This table covers 9 crystals that contain silicon. The columns give minimum direct gaps, calculated with LDA using FLEUR. The crystal structures were relaxed beforehand with HSE06. The formula of each crystal fixes its mean atomic mass. The calculations play no part in it.

```
crystal	mean atomic mass (u)	minimum direct gap (eV)
SiC (P6_3mc)	20	3.303
SiC (P3m1)	20	2.815
MgSiO3 (Cmcm)	20	5.134
CaSiO3 (cubic perovskite)	23	4.979
TiSiO4 (I-4m2)	23	2.417
La2MgSiO6 (R-3)	43	4.145
SiGe (P-3m1)	50	0.544
Nb2Co2SiGe (P-4m2)	67	1.186
SiSn (P6_3mc)	73	0.226
```

Of all entries, MgSiO3 has the largest minimum direct gap (5.134 eV). SiSn has the smallest (0.226 eV). Where the minimum direct gap is larger, the mean atomic mass is usually lower. The tendency does not hold for CaSiO3 and SiC (P3m1). CaSiO3 has a larger minimum direct gap (4.979 eV vs. 2.815 eV). Its mean atomic mass is nonetheless higher (23 u vs. 20 u). Averaged over the 4 crystals that contain oxygen, the minimum direct gap is 4.169 eV. The remaining crystals give 1.615 eV.